### Table of Young's modulus, maximum zone-centre phonon frequency without LO shift and longitudinal speed of sound for crystals of space group R3m that contain tungsten

Below are 15 crystals of space group R3m that contain tungsten. For each, the Young's modulus, maximum zone-centre phonon frequency without LO shift and longitudinal speed of sound are given. The values come from PET-OMat-S calculations in UPET.

```
crystal,Young's modulus (GPa),"max. phonon at Γ, no LO shift (cm⁻¹)",longitudinal speed of sound (km/s)
Ta3WMo3,222,234.3,4.895
Ta2Co9W,310,287.1,5.596
TaAlW5Mo,242,304.2,4.847
Nb3Co7W3,275,350.4,5.527
Co7W3Mo3,304,370.9,5.600
ZrTiWC2,296,592.4,6.392
ZrWMoC2,287,600.3,6.016
HfWMoC2,313,616.7,5.589
TiNbWC2,324,617.6,6.529
HfWSiC,103,643.1,4.510
ZrVWC2,296,643.5,6.293
Nb3VWC5,413,647.2,7.620
HfVWC2,328,655.9,5.818
TiVWC2,331,673.7,6.747
WSi4C5,327,850.9,8.484
```

Nb3VWC5 has the highest Young's modulus in the table, 413 GPa. HfWSiC has the lowest Young's modulus, 103 GPa. There is a positive tendency. Where the Young's modulus is higher, the longitudinal speed of sound is mostly higher too. Not every pair fits. For HfWMoC2 the Young's modulus is 313 GPa and the longitudinal speed of sound is 5.589 km/s. For ZrWMoC2 they are 287 GPa and 6.016 km/s. The longitudinal speed of sound of HfWMoC2 is lower, although its Young's modulus is higher.